The following table holds 7 films that contain potassium together with their electron affinity, band gap and ionisation energy, all calculated by me with HSE06@PBE in GPAW. The structures used here had already been relaxed with PBEsol.

| crystal | crystal structure | film | electron affinity (eV) | band gap (eV) | ionisation energy (eV) |
|---|---|---|---|---|---|
| CsKS(110) | half-Heusler | 8.2 Å | 1.45 | 2.5 | 3.96 |
| KNaSe(110) | half-Heusler | 10.3 Å | 1.75 | 2.7 | 4.48 |
| KAgO2(010) | P2_1/c | 3.7 Å | 2.31 | 3.0 | 5.27 |
| KI(001) | rock salt | 10.5 Å | 1.42 | 4.9 | 6.36 |
| RbK5Cl6(010) | C2/m | 20.0 Å | 1.19 | 5.7 | 6.87 |
| KNaF2(11-20) | R-3m | 5.2 Å | 0.98 | 6.5 | 7.50 |
| KSbF6(001) | Fm-3m | 4.5 Å | 3.32 | 7.9 | 11.27 |

The band gap ranges from 2.5 eV for CsKS(110) up to 7.9 eV for KSbF6(001). Without a single exception, the crystals stand in the same order whether I rank them by ionisation energy or by band gap.